# Table of mean nearest-neighbour distance and formation energy for crystals of three elements

For 15 crystals of three elements we computed the mean nearest-neighbour distance and formation energy with PET-MAD-S 1.6+D3(BJ) in UPET 0.3.1, and the results are collected in the table.

```
crystal,mean nearest-neighbour distance (Å),formation energy (eV/atom)
YAuS3 (C2/c),2.4478,-1.20
TaRuSb (half-Heusler),2.6482,-0.46
ZnCdTe2 (P-4m2),2.6872,-0.55
In2HgSe4 (I-4),2.6088,-0.59
In4Se3S (Pmn2_1),2.5984,-0.69
TaBiF8 (Cmmm),2.0044,-3.00
Al4GaP5 (Imm2),2.3568,-0.68
Ga3AlN4 (Amm2),1.9123,-0.96
Ag5I4F (I4/mmm),2.6454,-0.50
ZnPbTe2 (P-4m2),2.7854,-0.33
AlPS4 (I222),2.0885,-0.76
AlIn7Te8 (Cm),2.7742,-0.46
ZnGeS3 (R3c),2.3258,-0.46
TaRuBi (half-Heusler),2.6918,-0.11
NbIrS (Pmn2_1),2.4302,-0.51
```

The formation energy and the mean nearest-neighbour distance broadly move together here. Where the formation energy is higher, the mean nearest-neighbour distance is mostly larger too. Compare ZnGeS3 with In2HgSe4. Although ZnGeS3 has a higher formation energy (−0.46 eV/atom versus −0.59 eV/atom), its mean nearest-neighbour distance is smaller (2.3258 Å versus 2.6088 Å). The largest mean nearest-neighbour distance belongs to ZnPbTe2 (2.7854 Å), the smallest mean nearest-neighbour distance to Ga3AlN4 (1.9123 Å).